The table below has 7 crystals that contain sulfur in it. The columns are band gap, bulk modulus, density and volume per atom. None of it is measured. It all comes from r2SCAN runs in VASP.

```
crystal  structure  band gap (eV)  bulk modulus (GPa)  density (g/cm³)  volume per atom (Å³)
GeS2        P3_121          2.308                32.0             3.25                23.296
Ba5Se4S       Immm          2.400                39.9             4.78                35.953
Hg2TeS       I-42d          0.000                48.1             7.63                30.527
Cd2TeS      Pmn2_1          0.812                48.8             5.33                29.936
MnS           R-3m          1.692                82.8             4.19                17.232
ZrS      rock salt          0.000               140.8             5.75                17.817
PtS      rock salt          0.000               167.6            11.93                15.807
```

Put the density next to the band gap. Mostly, when one goes up, the other goes down. But look at Ba5Se4S and GeS2. Ba5Se4S has the higher density, 4.78 g/cm³ against 3.25 g/cm³. Yet its band gap is larger: 2.400 eV against 2.308 eV.